## Films with (11-20) faces and their electron affinity, ionisation energy, mean nearest-neighbour distance and band gap

The table below lists the electron affinity, ionisation energy, mean nearest-neighbour distance and band gap of 8 films with (11-20) faces, as calculated with PBE in GPAW.

```json
[
  {"crystal": "B2SbP(11-20)", "crystal structure": "P3m1", "film": "6.9 Å", "electron affinity (eV)": 4.3, "ionisation energy (eV)": 4.8, "mean nearest-neighbour distance (Å)": 1.991, "band gap (eV)": 0.52},
  {"crystal": "BaSnF6(11-20)", "crystal structure": "R-3", "film": "7.6 Å", "electron affinity (eV)": 4.0, "ionisation energy (eV)": 9.3, "mean nearest-neighbour distance (Å)": 2.087, "band gap (eV)": 5.31},
  {"crystal": "AlBSbAs(11-20)", "crystal structure": "R3m", "film": "5.8 Å", "electron affinity (eV)": 4.1, "ionisation energy (eV)": 4.1, "mean nearest-neighbour distance (Å)": 2.212, "band gap (eV)": 0.00},
  {"crystal": "Al2GaP3(11-20)", "crystal structure": "P3m1", "film": "5.8 Å", "electron affinity (eV)": 5.1, "ionisation energy (eV)": 5.6, "mean nearest-neighbour distance (Å)": 2.362, "band gap (eV)": 0.53},
  {"crystal": "MgCdS2(11-20)", "crystal structure": "P3m1", "film": "8.2 Å", "electron affinity (eV)": 3.9, "ionisation energy (eV)": 6.3, "mean nearest-neighbour distance (Å)": 2.436, "band gap (eV)": 2.47},
  {"crystal": "ZnCdSe2(11-20)", "crystal structure": "R3m", "film": "4.2 Å", "electron affinity (eV)": 3.7, "ionisation energy (eV)": 5.8, "mean nearest-neighbour distance (Å)": 2.454, "band gap (eV)": 2.09},
  {"crystal": "InAlSb2(11-20)", "crystal structure": "P3m1", "film": "6.8 Å", "electron affinity (eV)": 4.4, "ionisation energy (eV)": 5.0, "mean nearest-neighbour distance (Å)": 2.724, "band gap (eV)": 0.54},
  {"crystal": "GeSn2Te2Se(11-20)", "crystal structure": "P3m1", "film": "4.3 Å", "electron affinity (eV)": 3.8, "ionisation energy (eV)": 4.8, "mean nearest-neighbour distance (Å)": 2.787, "band gap (eV)": 0.92}
]
```

A tendency can be seen in the table: a larger band gap mostly comes with a higher ionisation energy. GeSn2Te2Se(11-20) and Al2GaP3(11-20) form an exception: with band gap values of 0.92 eV and 0.53 eV, the ionisation energy of GeSn2Te2Se(11-20) (4.8 eV) is lower than that of Al2GaP3(11-20) (5.6 eV). The ionisation energy is highest for BaSnF6(11-20), at 9.3 eV, and lowest for AlBSbAs(11-20), at 4.1 eV.